Below are the distance to the site's neighbours and change in volume per atom of 14 gallium-doped crystals that contain tin. They come from PBEsol calculations in the unnamed plane-wave code.

| crystal | crystal structure | defect | mean distance to neighbours (Å) | change in volume (%) |
|---|---|---|---|---|
| SiSn6O8 | F-43m | Ga-doped, cell of 30 atoms | 1.899 | -2.261 |
| FeCu2SnS4 | Fmm2 | Ga-doped, cell of 32 atoms | 2.311 | -1.578 |
| Si5Sn3 | Pmm2 | Ga-doped, cell of 32 atoms | 2.411 | -1.427 |
| CuSn | NiAs type | Ga-doped, cell of 32 atoms | 2.605 | -1.291 |
| Nb4Sn3 | I4/mmm | Ga-doped, cell of 35 atoms | 3.123 | -0.852 |
| Ba5Sn3 | I4/mcm | Ga-doped, cell of 32 atoms | 3.619 | -0.339 |
| Ge9Sn | R3m | Ga-doped, cell of 30 atoms | 2.452 | -0.197 |
| Si5Ge7Sn2 | R3m | Ga-doped, cell of 42 atoms | 2.444 | -0.082 |
| SiGeSn2 | P3m1 | Ga-doped, cell of 32 atoms | 2.551 | 0.169 |
| SiGe3Sn2N8 | Cm | Ga-doped, cell of 28 atoms | 2.062 | 0.411 |
| Ge2SnN4 | P2_1/m | Ga-doped, cell of 42 atoms | 1.911 | 0.451 |
| Si6Ge3Sn | Imm2 | Ga-doped, cell of 30 atoms | 2.409 | 0.482 |
| Co2AuSn | Pmmm | Ga-doped, +1% biaxial strain in the (100) plane, cell of 32 atoms | 2.747 | 0.955 |
| Cu2ZnSnSe4 | I-42m | Ga-doped, cell of 40 atoms | 2.449 | 1.853 |

No clear trend connects the change in volume per atom with the distance to the site's neighbours in this set. Ga-doped Ba5Sn3 has the largest distance to the site's neighbours, 3.619 Å. Ga-doped SiSn6O8 has the smallest distance to the site's neighbours, 1.899 Å.